### Films that contain boron: mean nearest-neighbour distance, density of states near the Fermi level and work function

The following table covers 14 films that contain boron. The mean nearest-neighbour distance, density of states near the Fermi level and work function given there were calculated in the unnamed code with r2SCAN.

| crystal | crystal structure | film | mean nearest-neighbour distance (Å) | DOS within 0.2 eV of the Fermi level (states/eV per atom) | work function (eV) |
|---|---|---|---|---|---|
| ThWB4(010) | Cmmm | 14.4 Å | 2.0490 | 0.32 | 3.07 |
| ZrTi3B2C2(100) | – | 9 Å, Zr at the surface | 2.0183 | 0.36 | 3.09 |
| Ti2BC(100) | P2_1/m | 8.7 Å | 2.0110 | 0.33 | 3.11 |
| MgB2(10-11) | P6/mmm | 10.6 Å | 1.9372 | 0.23 | 3.52 |
| YB6(111) | Pm-3m | 11.7 Å | 1.8033 | 0.11 | 4.16 |
| Zr3MnCo2B3C3(100) | – | 10 Å, Mn at the surface | 1.8106 | 0.42 | 4.17 |
| LuNi2B2C(100) | I4/mmm | 6.9 Å | 1.8146 | 0.46 | 4.28 |
| ThB6(311) | Pm-3m | 6.2 Å | 1.8123 | 0.28 | 4.29 |
| Ni2B(100) | I4/mcm | 9.8 Å | 2.0290 | 0.68 | 4.39 |
| ZrCoBC(100) | – | 10 Å, Co at the surface | 1.8234 | 0.43 | 4.40 |
| LuRuB4(010) | Pbam | 17.1 Å | 1.9500 | 0.21 | 4.49 |
| Co2MoB4(001) | Immm | 18.5 Å | 1.9242 | 0.32 | 5.05 |
| MoB2(11-20) | P6/mmm | 10.6 Å | 1.9421 | 0.48 | 5.30 |
| WB3(10-10) | R-3m | 6.0 Å | 1.8014 | 0.34 | 5.38 |

As far as this table shows, the density of states near the Fermi level gives no clear indication of the work function. The density of states near the Fermi level ranges from 0.11 states/eV per atom for YB6(111) to 0.68 states/eV per atom for Ni2B(100).